For 20 point defects in crystals that contain germanium, the defect formation energy and maximum shift of a host atom were calculated with PET-MAD-S 1.6 using UPET. The results are given in the table.

```
crystal     crystal structure                                                                             defect  defect formation energy (eV)  max. shift of a host atom (Å)
Si2GeSnC4                  Pm                                                Ge-on-Sn antisite, cell of 32 atoms                        -1.494                            0.1
SiGe3Sn4                 P3m1                                                  Li interstitial, cell of 33 atoms                        -0.533                            0.1
Si4GeSn2C5               P3m1                                         Si vacancy (site 1 of 4), cell of 35 atoms                        -0.191                            0.4
Ge3SnTe3Se                 P1  Ge vacancy (site 3 of 3), −1% biaxial strain in the (001) plane, cell of 31 atoms                        -0.045                            0.2
Ge                   P4_32_12                                                   H interstitial, cell of 25 atoms                         0.722                            0.5
SiGe2C                  P-4m2                                                 C-on-Si antisite, cell of 32 atoms                         0.762                            0.3
Si5GeSnC5                  Cm                                         Si vacancy (site 5 of 5), cell of 35 atoms                         0.794                            1.8
SnGeSiC                   R3m        Sn-on-Ge antisite, −2% biaxial strain in the (0001) plane, cell of 28 atoms                         1.138                            0.1
ZnGeAs2                 I-42d                                                       Zn vacancy, cell of 31 atoms                         2.126                            0.2
TaGe2                  P6_222                                                       Ta vacancy, cell of 26 atoms                         2.227                            0.2
Si2Ge7Sn                  R3m                                                       Sn vacancy, cell of 39 atoms                         2.244                            0.5
GeSn4C3                   R3m                                                   C interstitial, cell of 33 atoms                         2.879                            1.8
ZnGeP2                  I-42d                                                       Zn vacancy, cell of 31 atoms                         2.911                            0.2
Si5GeSn2                P-42m                                                  Si interstitial, cell of 33 atoms                         3.309                            0.1
SiGe7                      Cm                                                  Ge interstitial, cell of 33 atoms                         3.402                            0.1
Si4Ge                    Imm2                                         Si vacancy (site 2 of 5), cell of 29 atoms                         3.902                            0.5
Si5Ge                   I-4m2                                         Si vacancy (site 1 of 3), cell of 29 atoms                         4.015                            0.2
SiGe5                    Imm2        Si interstitial, −0.75% biaxial strain in the (001) plane, cell of 55 atoms                         4.037                            0.1
Zr2Ge2SeS                P4mm                   Ge-on-Zr antisite (next to 4 Ge, 4 S and 1 Se), cell of 24 atoms                         4.408                            0.1
Si4GeC3                 P-4m2                                         Si vacancy (next to 4 C), cell of 31 atoms                         4.796                            0.2
```

The data give no indication of a systematic dependence of the defect formation energy on the maximum shift of a host atom. The mean defect formation energy is 0.900 eV over the 9 entries that contain tin and 3.028 eV over all other entries. The highest defect formation energy in the table is found for the Si vacancy in Si4GeC3, with 4.796 eV. The lowest defect formation energy is that of the Ge-on-Sn antisite in Si2GeSnC4, with -1.494 eV.